# Formation energy, maximum atomic spin moment and volume per atom for a set of crystals of space group Pmmn

This table gathers calculated values of formation energy, maximum atomic spin moment and volume per atom for 15 crystals of space group Pmmn. The calculations used PBE+U and were run in VASP. Some of the crystals considered here exist only on paper, and calculations like these cannot show whether all of them can be made.

```
crystal     formation energy (eV/atom)  max. spin moment of an atom (μB)  volume per atom (Å³)
EuMg2InPd3                       -0.56                              6.74                  21.3
K5FeO4                           -1.53                              4.17                  20.6
GdIn3Cu3                         -0.19                              6.94                  19.9
RbFeF4                           -2.85                              4.40                  16.2
KV2O5                            -2.43                              0.65                  15.5
RbNiF4                           -2.35                              2.30                  15.2
Na5FeO4                          -1.66                              4.18                  14.8
SrV2CrO7                         -2.52                              2.18                  14.4
CaV2O5                           -2.81                              1.04                  13.2
KMnCoO4                          -1.79                              3.17                  13.0
BaTi2V2O9                        -3.05                              1.14                  12.7
BaTi2Mn2O9                       -2.77                              3.12                  12.3
SrMn4O9                          -1.98                              3.22                  11.7
NaLi4CrO4                        -1.97                              2.84                  11.3
ZnFe2O3                          -1.52                              3.74                  10.6
```

The maximum atomic spin moment and the formation energy broadly rise together: where the maximum atomic spin moment is larger, the formation energy is mostly higher. An exception appears for RbFeF4 and NaLi4CrO4, where RbFeF4 has the larger maximum atomic spin moment (4.40 μB against 2.84 μB) but a lower formation energy (-2.85 eV/atom against -1.97 eV/atom).